The band gap and ionisation energy of single layers that contain selenium from calculations

This table gives calculated band gap and ionisation energy for 17 single layers that contain selenium. All values come from optB86b-vdW calculations that we run in VASP. Before these calculations, we relax the crystal structures with PBE+D3(BJ).

| crystal | band gap (eV) | ionisation energy (eV) |
|---|---|---|
| BiAsTe2Se | 0.74 | 5.29 |
| ZrSe3 | 0.26 | 5.34 |
| WMoSe4 | 1.52 | 5.37 |
| MoSe2 | 1.56 | 5.48 |
| WSeS | 1.79 | 5.50 |
| MoSeS | 1.68 | 5.71 |
| Bi4Te2Se3S | 0.82 | 5.72 |
| BiSbTeSe2 | 0.91 | 5.73 |
| Zr2Se3S | 0.41 | 5.79 |
| BiSbSe3 | 0.71 | 5.82 |
| ZrHfSe2S2 | 0.45 | 5.87 |
| GaInSe2 | 1.59 | 5.96 |
| GeSn3Se8 | 0.40 | 6.00 |
| GaSe | 1.98 | 6.01 |
| PtSnSe2S2 | 1.19 | 6.08 |
| InSe | 1.61 | 6.16 |
| HfSe2 | 0.87 | 6.48 |

The largest band gap we find is that of GaSe, 1.98 eV, and the smallest band gap is that of ZrSe3, 0.26 eV. In this table, the ionisation energy and the band gap show no clear relation. The ionisation energy is almost the same for ZrSe3 (5.34 eV) and WMoSe4 (5.37 eV). Their band gaps, 0.26 eV and 1.52 eV, are clearly different.